**Results for crystals of space group Imm2: density and mean nearest-neighbour distance**

Calculations with SevenNet-0, carried out in SevenNet, provided the density and mean nearest-neighbour distance of the 21 crystals of space group Imm2 given in the table. The column for the mean atomic mass contains no calculated results, since this quantity is determined by the formula.

| crystal | density (g/cm³) | mean atomic mass (u) | mean nearest-neighbour distance (Å) |
|---|---|---|---|
| SiSn | 4.5 | 73.40 | 2.5364 |
| Sc2Al2InN5 | 5.1 | 32.87 | 2.1261 |
| Al3As2N | 3.7 | 40.80 | 2.1057 |
| BaTiAl2O6 | 5.1 | 33.52 | 1.9446 |
| ZrHfNbN3 | 9.5 | 67.44 | 2.2381 |
| ZnCd2TeS2 | 4.9 | 80.32 | 2.5433 |
| BaCaTi2O6 | 4.8 | 36.91 | 2.0213 |
| GeSn | 5.3 | 95.67 | 2.6085 |
| KCuSbO3 | 5.4 | 45.40 | 2.0773 |
| Si4Ge5Sn | 4.3 | 59.42 | 2.4408 |
| In2Ag2Au3Sn2 | 9.8 | 141.52 | 2.8290 |
| HfTiRuN3 | 9.4 | 61.57 | 2.0843 |
| Al3Ga2As5 | 4.2 | 59.50 | 2.4791 |
| NbCrO4 | 3.1 | 34.82 | 1.9040 |
| Cd3Te2Se | 5.4 | 111.90 | 2.7568 |
| AlGaInP3 | 3.7 | 50.74 | 2.4217 |
| NaLaSn2O6 | 6.2 | 49.53 | 2.1427 |
| Al3AsP2 | 2.8 | 36.30 | 2.3948 |
| ZrHfNb3CN4 | 8.8 | 61.65 | 2.2315 |
| Al2In3Sb5 | 4.9 | 100.72 | 2.7624 |
| AlGa4N5 | 5.4 | 37.59 | 1.9408 |

The mean nearest-neighbour distance is largest for In2Ag2Au3Sn2 (2.8290 Å) and smallest for NbCrO4 (1.9040 Å). In general, a larger mean nearest-neighbour distance is accompanied by a higher mean atomic mass. Counter to this tendency, the mean atomic mass of Al3AsP2 (36.30 u) is lower than that of HfTiRuN3 (61.57 u), even though the mean nearest-neighbour distance of Al3AsP2 is larger (2.3948 Å vs 2.0843 Å).